The following table gives the calculated elastic constant C12, c-axis product of resistivity and mean free path, linear thermal expansion coefficient at 300 K and volume per atom for each of 8 crystals of space group I4/mmm. All values were obtained with PBEsol in VASP 6.6.1.

| crystal | C12 (GPa) | c-axis product of resistivity and mean free path (×10⁻¹⁶ Ω m²) | linear thermal expansion at 300 K (×10⁻⁶/K) | volume per atom (Å³) |
|---|---|---|---|---|
| TaNi2 | 244 | 14.9 | 8 | 12.77 |
| YCo2Si2 | 103 | 10.8 | 8 | 14.21 |
| NbGa3 | 109 | 35.5 | 11 | 15.43 |
| NbMo2 | 154 | 8.9 | 5 | 16.00 |
| BaRu2As2 | 77 | 30.9 | 10 | 20.71 |
| Zr2HfN3 | 226 | 10.3 | 6 | 11.65 |
| YAg2 | 80 | 17.7 | 15 | 20.47 |
| TiH2 | 111 | 13.7 | 5 | 6.96 |

A general tendency may be observed here: the larger the linear thermal expansion coefficient at 300 K, the larger, as a rule, the c-axis product of resistivity and mean free path. Consider, as a counterexample, Zr2HfN3 and TiH2. The linear thermal expansion coefficient at 300 K is 6 ×10⁻⁶/K for Zr2HfN3 and 5 ×10⁻⁶/K for TiH2, whereas the c-axis product of resistivity and mean free path is 10.3 ×10⁻¹⁶ Ω m² and 13.7 ×10⁻¹⁶ Ω m², so the c-axis product of resistivity and mean free path of Zr2HfN3 is smaller despite its larger linear thermal expansion coefficient at 300 K.